## Table of density, formation energy and mean nearest-neighbour distance for crystals of space group P-6

The density, formation energy and mean nearest-neighbour distance below were calculated for 13 crystals of space group P-6 with PBE, using the unnamed code. Mean atomic mass is fixed by the formula and is not a result of the calculations.

```json
[
  {"crystal": "BaSr3H6Se12N2", "mean atomic mass (u)": 58, "density (g/cm³)": 4.1, "formation energy (eV/atom)": -0.46, "mean nearest-neighbour distance (Å)": 1.914},
  {"crystal": "Ti3Ni3SiGe2", "mean atomic mass (u)": 55, "density (g/cm³)": 6.6, "formation energy (eV/atom)": -0.70, "mean nearest-neighbour distance (Å)": 2.435},
  {"crystal": "Ti6GaSiB", "mean atomic mass (u)": 44, "density (g/cm³)": 4.8, "formation energy (eV/atom)": -0.55, "mean nearest-neighbour distance (Å)": 2.503},
  {"crystal": "Ba3SrH6Se12N2", "mean atomic mass (u)": 62, "density (g/cm³)": 4.2, "formation energy (eV/atom)": -0.48, "mean nearest-neighbour distance (Å)": 1.924},
  {"crystal": "CaCdGeSe3", "mean atomic mass (u)": 77, "density (g/cm³)": 4.7, "formation energy (eV/atom)": -0.65, "mean nearest-neighbour distance (Å)": 2.707},
  {"crystal": "Mn3Pt3SbP2", "mean atomic mass (u)": 104, "density (g/cm³)": 10.8, "formation energy (eV/atom)": -0.24, "mean nearest-neighbour distance (Å)": 2.494},
  {"crystal": "Mn3Ni3BiP2", "mean atomic mass (u)": 68, "density (g/cm³)": 8.4, "formation energy (eV/atom)": -0.23, "mean nearest-neighbour distance (Å)": 2.373},
  {"crystal": "La3Mg3Ga2Tl", "mean atomic mass (u)": 93, "density (g/cm³)": 5.7, "formation energy (eV/atom)": -0.44, "mean nearest-neighbour distance (Å)": 3.065},
  {"crystal": "Ge3Sn3N8", "mean atomic mass (u)": 49, "density (g/cm³)": 5.5, "formation energy (eV/atom)": 0.22, "mean nearest-neighbour distance (Å)": 1.915},
  {"crystal": "Zr3Sn3N8", "mean atomic mass (u)": 53, "density (g/cm³)": 5.1, "formation energy (eV/atom)": -0.51, "mean nearest-neighbour distance (Å)": 2.059},
  {"crystal": "V3Al3N8", "mean atomic mass (u)": 25, "density (g/cm³)": 3.2, "formation energy (eV/atom)": -0.85, "mean nearest-neighbour distance (Å)": 1.786},
  {"crystal": "LuSc7Te", "mean atomic mass (u)": 69, "density (g/cm³)": 4.6, "formation energy (eV/atom)": -0.27, "mean nearest-neighbour distance (Å)": 3.066},
  {"crystal": "V3Ga3N8", "mean atomic mass (u)": 34, "density (g/cm³)": 4.2, "formation energy (eV/atom)": -0.44, "mean nearest-neighbour distance (Å)": 1.803}
]
```

Crystals with a larger mean nearest-neighbour distance mostly have a higher mean atomic mass as well. Ti6GaSiB goes against this: its mean nearest-neighbour distance is larger than that of Ba3SrH6Se12N2 (2.503 Å against 1.924 Å), yet its mean atomic mass is lower (44 u against 62 u).